## Computed maximum shift of a host atom and maximum atomic spin moment across point defects in crystals that contain cobalt

For 10 point defects in crystals that contain cobalt, the maximum shift of a host atom and maximum atomic spin moment were calculated with LDA using the unnamed plane-wave code. The results are given below.

```
crystal	crystal structure	defect	max. shift of a host atom (Å)	max. spin moment of an atom (μB)
CoO	R-3m	O interstitial, cell of 29 atoms	0.7	2.12
Fe2Co3Ni3	P-4m2	O interstitial, cell of 33 atoms	0.2	2.53
MnCoNi3Pt3	P-4m2	C interstitial, cell of 33 atoms	0.1	2.85
Ti4Co7Ge6	Im-3m	Co-on-Ti antisite, cell of 34 atoms	0.1	0.84
FeCoNi	Imm2	Fe vacancy, cell of 26 atoms	0.1	2.48
Co2P	I4/mmm	P vacancy, +1.5% biaxial strain in the (001) plane, cell of 23 atoms	0.0	0.30
Co	fcc	H interstitial, cell of 28 atoms	0.0	1.64
Fe3CoNiPt	P3m1	Co-on-Fe antisite (next to 3 Co, 6 Fe, 3 Ni and 2 Pt), cell of 36 atoms	0.0	2.53
Fe3CoNi8	P2/m	Fe-on-Ni antisite (site 2 of 5), cell of 24 atoms	0.0	2.63
Fe3CoB2	Fmm2	Fe-on-Co antisite, +1.6% biaxial strain in the (010) plane, cell of 24 atoms	0.0	1.59
```

In these data, the maximum atomic spin moment gives no clear indication of the maximum shift of a host atom. The C interstitial in MnCoNi3Pt3 shows the largest maximum atomic spin moment, 2.85 μB, while the P vacancy in Co2P shows the smallest maximum atomic spin moment, 0.30 μB.